# Crystals that contain phosphorus, with calculated mean nearest-neighbour distance, minimum optical phonon frequency and shear modulus

Calculations with MACE-MPA-0 in MACE gave the mean nearest-neighbour distance, minimum optical phonon frequency and shear modulus shown here. The table contains 8 crystals that contain phosphorus. The column with the mean atomic mass comes from the formula alone.

```
crystal,mean nearest-neighbour distance (Å),mean atomic mass (u),min. optical phonon at Γ (cm⁻¹),shear modulus (GPa)
GaInBP3 (Cm),2.22,48.0,42,29
AlPSe4 (I-4),2.27,62.3,50,11
B3AsPN (Cm),1.76,25.4,137,97
AlInAsP (Pmm2),2.47,61.9,85,31
TaSiP (P4/nmm),2.55,80.0,88,94
Ga3CuP2Te2 (P-4m2),2.47,73.7,49,28
TiNbP2 (Imm2),2.49,50.7,155,100
InB6Sb5P2 (R3m),2.21,60.7,22,15
```

As a rule, a higher shear modulus comes with a higher minimum optical phonon frequency. The trend is clear but not strict. Against the trend, the minimum optical phonon frequency of GaInBP3 is lower than that of AlPSe4, at 42 cm⁻¹ against 50 cm⁻¹. This holds although the shear modulus of GaInBP3 is higher, at 29 GPa against 11 GPa. The mean minimum optical phonon frequency is 50 cm⁻¹ for the 3 crystals that contain indium. It is 96 cm⁻¹ for the remaining crystals.